Table of point defects in crystals that contain sulfur with distance to the site's neighbours and change in volume per atom

What follows is a table of 11 point defects in crystals that contain sulfur. The distance to the site's neighbours and change in volume per atom in it were calculated at the PET-OMat-S level with UPET 0.3.1.

| crystal | crystal structure | defect | mean distance to neighbours (Å) | change in volume (%) |
|---|---|---|---|---|
| MnS2 | Pa-3 | 12.5% Fe | 2.27 | -0.6 |
| ZnS | zinc blende | 25% Co | 2.29 | -2.6 |
| Zn3Cd2S5 | R3m | Ga-doped, cell of 30 atoms | 2.34 | -1.1 |
| ZnAlPS | R3m | Ga-doped, cell of 64 atoms | 2.37 | 0.0 |
| Mg2SeS | P3m1 | P-doped, cell of 36 atoms | 2.44 | 0.1 |
| CrCuS2 | R3m | Cl-doped, cell of 28 atoms | 2.45 | 1.0 |
| MgZn4S5 | R3m | 20% P | 2.49 | 0.9 |
| CaSO4 | Cmcm | In-doped, cell of 48 atoms | 2.52 | 0.5 |
| ZnGa2S4 | P-42m | Cd-doped, cell of 28 atoms | 2.53 | 2.2 |
| ZnHgS2 | P3m1 | Se-doped, cell of 36 atoms | 2.60 | 0.8 |
| FeTeS | Pmn2_1 | 25% Bi | 2.61 | 1.4 |

If you sort by change in volume per atom, Cd-doped ZnGa2S4 comes out on top with 2.2 % and ZnS with 25% Co at the bottom with -2.6 %. Looking down the columns, crystals with a larger change in volume per atom usually also show a larger distance to the site's neighbours. Compare Cl-doped CrCuS2 with In-doped CaSO4. Although Cl-doped CrCuS2 has the larger change in volume per atom, 1.0 % against 0.5 %, its distance to the site's neighbours of 2.45 Å is smaller than that of In-doped CaSO4, 2.52 Å.